The table below lists the band gap, shear modulus and volume per atom of 6 crystals that contain magnesium, all calculated with PBEsol0 in VASP.

| crystal | structure | band gap (eV) | shear modulus (GPa) | volume per atom (Å³) |
|---|---|---|---|---|
| MgCd3S4 | P-43m | 3.26 | 19.06 | 24.00 |
| MgCdS2 | P-4m2 | 3.78 | 19.33 | 23.38 |
| Mg3CdS4 | P-43m | 4.41 | 19.70 | 22.79 |
| MgS | zinc blende | 5.16 | 20.05 | 22.25 |
| MgZnO2 | P4/mmm | 4.21 | 109.24 | 9.33 |
| MgO | rock salt | 7.43 | 140.77 | 9.08 |

The shear modulus is highest for MgO (140.77 GPa) and lowest for MgCd3S4 (19.06 GPa). There is not a single exception here: the crystal first by shear modulus is last by volume per atom, and so on down the list. Averaged over the 3 crystals that contain cadmium, the shear modulus is 19.36 GPa. For the remainder the average is 90.02 GPa.